Density and formation energy in crystals that contain tantalum, calculated values

This entry gives density and formation energy for 11 crystals that contain tantalum. The values come from SevenNet-0 calculations in SevenNet. The column for mean atomic mass is not computed. It is taken from the chemical formula.

```
crystal     structure  mean atomic mass (u)  density (g/cm³)  formation energy (eV/atom)
Cs2ScTa2O8     P4/mmm                  61.6              5.8                     -2.4011
Ta3SbO8F4        Fmmm                  54.3              5.9                     -2.5481
KLiTa2O6         Cmmm                  50.4              6.6                     -2.6485
TaPO           P2_1/c                  76.0              8.7                     -1.4193
Ta2Si3Ge           C2                  86.5              9.4                     -0.4033
TiTaCN            R3m                  63.7             10.1                     -1.1610
HfTaN2           P3m1                  96.9             11.5                     -1.1292
Ta2AsP             Cm                 116.9             11.5                     -0.6895
Ta2W3C5         P-6m2                  97.3             14.6                     -0.1239
Ta2WCN2          P3m1                  97.6             14.8                     -0.4763
Ta3Au           Pm-3n                 185.0             17.0                     -0.0673
```

Formation energy ranges from -2.6485 eV/atom for KLiTa2O6 to -0.0673 eV/atom for Ta3Au. A higher mean atomic mass mostly goes with a higher formation energy in this table.

Compare Ta2AsP with Ta2Si3Ge. Ta2AsP has the higher mean atomic mass (116.9 u against 86.5 u), but its formation energy is lower (-0.6895 eV/atom against -0.4033 eV/atom). Crystals that contain oxygen number 4. On average their formation energy is -2.2542 eV/atom. For the remaining crystals it is -0.5786 eV/atom.

Makeability is not shown here. Some entries are crystals that exist only on paper.